## Results for crystals with the wurtzite structure: mean nearest-neighbour distance, band gap and lattice parameter c

We ran revPBE calculations in GPAW for 8 crystals with the wurtzite structure, and the table gives their mean nearest-neighbour distance, band gap and lattice parameter c.

```
crystal  mean nearest-neighbour distance (Å)  band gap (eV)   c (Å)
InBi                                   2.981            0.0  7.9883
CdTe                                   2.887            0.7  7.7226
InAs                                   2.692            0.0  7.2105
HfS                                    2.495            0.0  8.2098
SiGe                                   2.438            0.4  6.5592
SnC                                    2.207            0.7  5.9005
SiC                                    1.904            2.4  5.1040
BeO                                    1.675            7.2  4.4540
```

There is a tendency for the band gap to be smaller in crystals whose lattice parameter c is larger. The tendency does not hold for CdTe and SiGe. The lattice parameter c of CdTe is larger, at 7.7226 Å against 6.5592 Å, but its band gap is larger: 0.7 eV against 0.4 eV.

revPBE band gaps are usually smaller than those found by measurement.